## Calculated band gaps for crystals that contain nitrogen

The table lists band gaps for 9 crystals that contain nitrogen, calculated with PBE in SIESTA. Before these runs, all structures were relaxed using r2SCAN. Mean atomic mass comes from the formula alone, not from the calculations.

| crystal | mean atomic mass (u) | band gap (eV) |
|---|---|---|
| Sc3In2N5 (I4/mmm) | 43.45 | 0.5 |
| Ge3Sn3N8 (C2) | 49.01 | 0.6 |
| Hf4TiC2N3 (R3m) | 82.79 | 0.0 |
| Sc4InBN6 (P3m1) | 32.46 | 1.0 |
| ScAlN2 (P4/nmm) | 24.99 | 0.2 |
| Ta3Nb3V2N8 (P3m1) | 64.72 | 0.0 |
| Ta3Nb3C5N (Pm) | 74.64 | 0.0 |
| NbN (I4_1md) | 53.46 | 0.3 |
| Nb4AsN3 (C2) | 61.07 | 0.0 |

The band gap tends to fall as the mean atomic mass rises, with some exceptions. Not every pair follows this. For Ge3Sn3N8 the mean atomic mass is 49.01 u, for ScAlN2 it is 24.99 u, yet the band gap of Ge3Sn3N8, at 0.6 eV, is larger than the 0.2 eV of ScAlN2. Averaged over the 3 crystals that contain scandium, the band gap is 0.6 eV, against 0.1 eV for the remaining ones.